### Crystals that contain cobalt: calculated maximum atomic spin moments

The following table reports calculated values of the maximum atomic spin moments for 15 crystals that contain cobalt, obtained at the LDA level in GPAW. Structural relaxation preceded the calculations and was performed with PBE. The column of mean atomic masses derives from the formulas and not from the calculations.

| crystal | structure | max. spin moment of an atom (μB) | mean atomic mass (u) |
|---|---|---|---|
| Co4GeBi | P-6m2 | 0.5 | 86.22 |
| AlCo2Ir | P4/mmm | 0.9 | 84.27 |
| CoPd | P-3m1 | 1.8 | 82.68 |
| LaCoNiGe2 | P4/nmm | 0.4 | 80.36 |
| CoCu6Pt | P-6m2 | 1.4 | 79.41 |
| CoRhAs | Pnma | 0.0 | 78.92 |
| Co10NiIr | P3m1 | 1.7 | 70.02 |
| TiCoCuPd | P4mm | 0.0 | 69.19 |
| NbCo6Mo | P-6m2 | 0.0 | 67.81 |
| CoCu | P3m1 | 1.6 | 61.24 |
| Co3Ni4Cu3 | P4mm | 1.7 | 60.22 |
| MnFeCo3Ni3 | P-4m2 | 2.6 | 57.96 |
| Co2SiGe | P2_1/m | 0.1 | 54.65 |
| SrCo2P2 | I4/mmm | 0.3 | 53.49 |
| MgCo2O3 | Imm2 | 2.4 | 31.69 |

Across the table, the maximum atomic spin moment and the mean atomic mass appear largely unrelated. Averaged over the 3 crystals that contain germanium, the maximum atomic spin moment is 0.3 μB, while the other crystals average 1.2 μB.